Current results on lattice parameter a and maximum atomic spin moment for crystals of space group I4_1/amd that contain oxygen

This report covers 10 crystals of space group I4_1/amd that contain oxygen. For each of them I calculated the lattice parameter a and maximum atomic spin moment with PBE+U in VASP, and the table gives the values.

```
crystal	a (Å)	max. spin moment of an atom (μB)
EuAg2O2	5.710	6.72
MnPd2O4	6.394	4.47
CdFe2O4	6.226	4.29
Ni2PO5	5.359	1.65
Ni2SbO5	5.776	1.69
V2AsO5	5.686	2.32
GdAsO4	7.251	6.84
Co2Tc2O7	7.046	2.72
Zn2Co2OF6	7.122	2.78
Ni2AsO5	5.569	1.66
```

I find the largest lattice parameter a for GdAsO4, at 7.251 Å, and the smallest lattice parameter a for Ni2PO5, at 5.359 Å. Broadly, a crystal with a larger lattice parameter a also has a larger maximum atomic spin moment in these results. I note an exception in Co2Tc2O7 compared with EuAg2O2: its lattice parameter a is larger (7.046 Å versus 5.710 Å), while its maximum atomic spin moment is smaller (2.72 μB versus 6.72 μB). Among the crystals that contain nickel, 3 in all, the lattice parameter a averages 5.568 Å, against 6.491 Å for the others.